### Computed effective hole mass, refractive index and effective electron mass for a set of crystals of three elements

For 7 crystals of three elements, the effective hole mass, refractive index and effective electron mass listed here were calculated with PBEsol, using Quantum ESPRESSO 7.5. All structures had first been relaxed with PBE. The mean atomic mass in the table is not a result of the calculations but follows from the formula.

| crystal | hole mass (mₑ) | long-wavelength refractive index | electron mass (mₑ) | mean atomic mass (u) |
|---|---|---|---|---|
| KClO3 (R3m) | 3.26 | 1.52 | 1.40 | 24.5 |
| TiSiC2 (P3m1) | 0.69 | 3.59 | 0.89 | 25.0 |
| SiGeO4 (Cmmm) | 1.29 | 2.00 | 0.32 | 27.5 |
| GaAlN2 (P3m1) | 0.65 | 2.29 | 0.22 | 31.2 |
| Al3AsP2 (P3m1) | 0.30 | 2.97 | 0.32 | 36.3 |
| ScInN2 (R-3m) | 0.41 | 3.05 | 0.40 | 46.9 |
| Rb3BrCl2 (P-3m1) | 1.51 | 1.64 | 0.36 | 67.9 |

Of the crystals listed, TiSiC2 has the highest refractive index, 3.59, and KClO3 the lowest, 1.52. In general, a larger effective hole mass goes with a lower refractive index, though not in every case. For TiSiC2, the effective hole mass of 0.69 mₑ exceeds the 0.30 mₑ of Al3AsP2, yet its refractive index is higher, 3.59 against 2.97, contrary to the trend.